## On the band gap, surface energy, ionisation energy and electron affinity of films that contain indium

For 8 films that contain indium we list here the band gap, surface energy, ionisation energy and electron affinity, which were obtained from calculations with PBEsol, carried out in VASP.

| crystal | crystal structure | film | band gap (eV) | surface energy (J/m²) | ionisation energy (eV) | electron affinity (eV) |
|---|---|---|---|---|---|---|
| GaInO3(11-20) | R3c | 5.3 Å | 1.391 | 1.2 | 6.8 | 5.396 |
| AlInO3(11-20) | R3m | 8.1 Å | 1.586 | 1.4 | 6.6 | 4.973 |
| AlGa2In2P5(010) | Cm | 7.9 Å | 1.263 | 0.8 | 5.4 | 4.141 |
| Al2GaInN4(010) | Cm | 6.4 Å | 1.606 | 1.8 | 5.7 | 4.069 |
| AlIn2SbAs2(010) | Imm2 | 8.6 Å | 0.664 | 0.6 | 4.7 | 4.033 |
| GaIn3P4(11-20) | R3m | 8.2 Å | 1.276 | 0.7 | 5.3 | 4.000 |
| GaIn2As2P(11-20) | P3m1 | 8.3 Å | 1.084 | 0.6 | 5.0 | 3.955 |
| Ga2In2As3P(010) | Cm | 8.2 Å | 1.095 | 0.5 | 5.0 | 3.953 |

Comparing the electron affinity with the ionisation energy, one finds that the two mostly rise together, a larger electron affinity going with a higher ionisation energy in most of the table. A departure from this tendency is seen for AlIn2SbAs2(010) and GaIn2As2P(11-20). Of the two, AlIn2SbAs2(010) has the larger electron affinity, 4.033 eV compared with 3.955 eV, whereas its ionisation energy, 4.7 eV, is lower than the 5.0 eV of GaIn2As2P(11-20). Of the crystals listed, GaInO3(11-20) has the largest electron affinity, 5.396 eV, and Ga2In2As3P(010) the smallest, at 3.953 eV.